Density of states near the Fermi level and Fermi velocity of crystals of two elements

We look at 11 crystals of two elements. The table gives their density of states near the Fermi level and Fermi velocity. The values were calculated in VASP with revTPSS. The crystal structures were relaxed beforehand with LDA. Unlike the other values, the mean atomic mass follows directly from the formula.

| crystal | structure | DOS within 0.2 eV of the Fermi level (states/eV per atom) | mean Fermi velocity (×10⁵ m/s) | mean atomic mass (u) |
|---|---|---|---|---|
| MoP | NiAs type | 0.41 | 6.22 | 63.46 |
| MoN | NiAs type | 0.45 | 7.27 | 54.98 |
| MnBi | NiAs type | 0.47 | 5.72 | 131.96 |
| MoAs | NiAs type | 0.48 | 5.53 | 85.44 |
| TiRe | Cmmm | 0.93 | 4.81 | 117.04 |
| TiMo | Cmmm | 1.07 | 4.88 | 71.91 |
| NiPt | R-3m | 1.15 | 3.83 | 126.89 |
| NiRu | R-3m | 1.21 | 3.97 | 79.88 |
| TiW | Cmmm | 1.29 | 4.32 | 115.85 |
| NiPd | R-3m | 1.31 | 3.22 | 82.56 |
| TiTa | Cmmm | 1.63 | 3.81 | 114.41 |

Of all the crystals, MoN has the highest Fermi velocity. It is 7.27 ×10⁵ m/s. At the other end stands NiPd, with 3.22 ×10⁵ m/s. Crystals with a higher density of states near the Fermi level mostly have a lower Fermi velocity.

TiW has a higher density of states near the Fermi level than NiPt (1.29 states/eV per atom against 1.15 states/eV per atom). Yet its Fermi velocity is higher: 4.32 ×10⁵ m/s against 3.83 ×10⁵ m/s. Consider MoN 7.27 ×10⁵ m/s, MoP 6.22 ×10⁵ m/s, MoAs 5.53 ×10⁵ m/s. Only one element is replaced, by the next one down the group. The Fermi velocity goes down every time.